The table lists the maximum atomic spin moments of 7 crystals of three elements, calculated with PBE in CP2K. Geometries were relaxed with rVV10 before the runs reported here. Mean atomic mass is set by the formula alone and is not a calculated quantity.

```
crystal  structure  mean atomic mass (u)  max. spin moment of an atom (μB)
ReTeSe       P-3m1                 130.9                             0.796
VSnTe4        P2/m                 113.3                             0.000
TiVTe4        P2/m                 101.5                             1.954
VSnSe4        P2/m                  80.9                             1.486
CrSBr         Pmmn                  54.7                             3.278
MnBrN        P-6m2                  49.6                             4.794
VBN2         P-6m2                  22.4                             1.844
```

On the whole, entries whose mean atomic mass is higher show a smaller maximum atomic spin moment. CrSBr runs against this trend: its mean atomic mass is higher than that of VBN2 (54.7 u against 22.4 u), yet its maximum atomic spin moment, at 3.278 μB, is larger than the 1.844 μB of VBN2. Averaged over the 3 entries that contain tellurium, the maximum atomic spin moment is 0.917 μB. For the rest it is 2.850 μB. Of all entries, MnBrN has the largest maximum atomic spin moment, at 4.794 μB, and VSnTe4 the smallest, at 0.000 μB.